The following 12 nitrogen-doped crystals that contain carbon are shown with substitution energy and distance to the site's neighbours. The calculations used PET-OMAD-S and were run in UPET 0.3.1.

| crystal | crystal structure | defect | substitution energy (eV) | mean distance to neighbours (Å) |
|---|---|---|---|---|
| Mg2Ag2CO | R3m | N-doped, −0.8% biaxial strain in the (0001) plane, cell of 24 atoms | −2.8 | 2.4832 |
| GePb2C | R3m | N-doped, cell of 28 atoms | −1.3 | 2.4131 |
| Ta2NbC3 | I4/mmm | N-doped, cell of 30 atoms | −1.2 | 2.2809 |
| TaC | I4/mmm | N-doped, −1.6% biaxial strain in the (001) plane, cell of 32 atoms | −1.2 | 2.2731 |
| TiNb3Al2C2 | P3m1 | N-doped, cell of 32 atoms | −1.0 | 2.1617 |
| Re2C | P6_3/mmc | N-doped, cell of 24 atoms | −0.2 | 2.1544 |
| Si5C | P3m1 | N-doped, cell of 24 atoms | −0.9 | 2.1496 |
| W2C | P-31m | N-doped, cell of 27 atoms | −0.4 | 2.1053 |
| NbSi3C4 | P3m1 | N-doped, cell of 32 atoms | −2.2 | 1.9995 |
| SiGe5C6 | P31m | N-doped, cell of 36 atoms | −1.1 | 1.9979 |
| Si3GeC4 | P3m1 | N-doped, cell of 32 atoms | −1.2 | 1.9319 |
| Si4GeC3 | P-43m | N-doped, cell of 32 atoms | −4.3 | 1.9119 |

The substitution energy ranges from −4.3 eV for N-doped Si4GeC3 to −0.2 eV for N-doped Re2C. No clear link between distance to the site's neighbours and substitution energy appears in these data. Compare N-doped Si3GeC4 and N-doped Si4GeC3. Their distance to the site's neighbours is almost equal (1.9319 Å and 1.9119 Å), but their substitution energy is not (−1.2 eV and −4.3 eV). The energies are for neutral defects. The reference for exchanged atoms is the pure elements.